Computed minimum optical phonon frequency, volume per atom, maximum zone-centre phonon frequency without LO shift and band gap of selected crystals that contain zinc

For this report I calculated the minimum optical phonon frequency, volume per atom, maximum zone-centre phonon frequency without LO shift and band gap of 7 crystals that contain zinc, using PW91 in VASP 6.6.1, and the results are gathered in the table below.

```
crystal          min. optical phonon at Γ (cm⁻¹)  volume per atom (Å³)  max. phonon at Γ, no LO shift (cm⁻¹)  band gap (eV)
MgZnSe2 (R-3m)                              38.5                20.175                                 259.5           0.31
ZnGeN2 (R3m)                               119.4                12.081                                 746.0           0.00
Li3Zn (Fm-3m)                              178.7                16.464                                 364.3           0.00
ZnCdO2 (P-4m2)                              97.1                14.505                                 475.6           0.00
ZnCdTe2 (P-4m2)                             40.7                32.770                                 160.4           0.71
CdZnS2 (P-4m2)                              69.7                22.994                                 291.9           1.34
ZnCdSe2 (P-4m2)                             51.6                26.579                                 185.4           0.68
```

- For the 4 crystals that contain cadmium, the average band gap comes to 0.68 eV, against 0.10 eV for the remaining crystals.
- Crystals whose band gap is larger mostly turn out to have a larger volume per atom as well.
- One exception concerns CdZnS2 and ZnCdTe2. The band gap is larger for CdZnS2 (1.34 eV) than for ZnCdTe2 (0.71 eV), while the volume per atom of CdZnS2, at 22.994 Å³, is smaller than that of ZnCdTe2, at 32.770 Å³.

As is usual for PW91, the band gaps obtained are likely to be smaller than measured ones. With PW91, calculated volumes are usually a little larger than measured, and the densities are correspondingly slightly too low.